### Calculated density and formation energy of crystals of space group F-43m that contain cobalt

This table covers 13 crystals of space group F-43m that contain cobalt. Its columns give the density and formation energy, computed with MACE-MPA-0 using MACE.

```
crystal     density (g/cm³)  formation energy (eV/atom)
GaCoNiCu              8.842                     −0.0596
InCoNiCu              9.098                      0.1575
Mn2AlCo               6.944                     −0.2501
Co4NiCuS8             4.883                     −0.4267
FeCoNi2               8.507                      0.0453
InCo4AuSe8            6.964                     −0.3099
CoAuPtSn             14.074                      0.0642
TaCo4Mo              11.440                     −0.0913
AlCoNiCu              7.439                     −0.1847
Co2AgSn               9.453                      0.3231
Mn2CoSn               8.646                      0.0270
MnCoAuGe             10.898                      0.1108
NbMnAlCo              7.301                     −0.3542
```

Put the density next to the formation energy. Where the density is higher, the formation energy is mostly higher as well. CoAuPtSn and Co2AgSn break the pattern. The density of CoAuPtSn is higher: 14.074 g/cm³ against 9.453 g/cm³. But its formation energy is lower: 0.0642 eV/atom against 0.3231 eV/atom. Go down a group with one element: AlCoNiCu 7.439 g/cm³, GaCoNiCu 8.842 g/cm³, InCoNiCu 9.098 g/cm³. The density climbs steadily along the way.

We should keep in mind that not all of these crystals may be makeable. Calculations of this kind cannot show that. Some exist only on paper.